For 11 films with (010) faces I calculated the mean nearest-neighbour distance and surface energy with PET-OMAD-S, running the calculations in UPET. The table lists the results.

| crystal | crystal structure | film | mean nearest-neighbour distance (Å) | surface energy (J/m²) |
|---|---|---|---|---|
| TaNb(010) | Cmmm | 7.0 Å | 2.77 | 2.296 |
| ReSb4(010) | P-1 | 19.4 Å | 2.63 | 0.606 |
| TiTaSi2(010) | P-6m2 | 7.3 Å | 2.58 | 1.966 |
| NbMo5(010) | Cmmm | 4.5 Å | 2.56 | 2.747 |
| HfPdSi(010) | Pnma | 5.8 Å | 2.52 | 2.334 |
| Ga3SbAs2(010) | Imm2 | 12.6 Å | 2.48 | 0.652 |
| BaS2(010) | C2/c | 7.0 Å | 2.42 | 0.648 |
| PdPtSi2(010) | Pmn2_1 | 11.1 Å | 2.41 | 1.654 |
| Al2GaAs2P(010) | Imm2 | 6.0 Å | 2.39 | 0.848 |
| Sr2ZnWO6(010) | P2_1/c | 11.4 Å | 2.00 | 1.213 |
| YAl3N4(010) | Cm | 4.9 Å | 1.88 | 1.512 |

Of all the crystals here, NbMo5(010) has the highest surface energy (2.747 J/m²) and ReSb4(010) the lowest surface energy (0.606 J/m²). The mean nearest-neighbour distance and the surface energy do not follow each other in any clear way here. I split the table into the 3 crystals that contain silicon and the others. The mean surface energy is 1.985 J/m² for the first group and 1.315 J/m² for the second.